Table of effective electron mass and band gap for crystals that contain aluminium

Listed are 8 crystals that contain aluminium with their effective electron mass and band gap, as calculated with vdW-DF-cx in VASP. Before these calculations, the structures were relaxed with PBE.

| crystal | electron mass (mₑ) | band gap (eV) |
|---|---|---|
| Al2GaAsN2 (P2_1) | 0.18 | 2.0 |
| YAlIn2N4 (I-42m) | 0.19 | 1.1 |
| AlGaIn2O6 (R3) | 0.22 | 2.0 |
| ScAlIn2N4 (I-42m) | 0.23 | 1.5 |
| Al2GaPN2 (P2_1) | 0.23 | 2.6 |
| Al2GaSbN2 (P2_1) | 0.28 | 0.7 |
| Sc2AlGaN4 (Cm) | 0.41 | 1.0 |
| Sc2AlGaO6 (R3) | 0.62 | 4.5 |

The table shows no clear relation between band gap and effective electron mass. Of the crystals listed, Sc2AlGaO6 has the largest effective electron mass (0.62 mₑ) and Al2GaAsN2 the smallest effective electron mass (0.18 mₑ). Averaged over the 3 crystals that contain scandium, the effective electron mass is 0.42 mₑ, compared with 0.22 mₑ for the rest.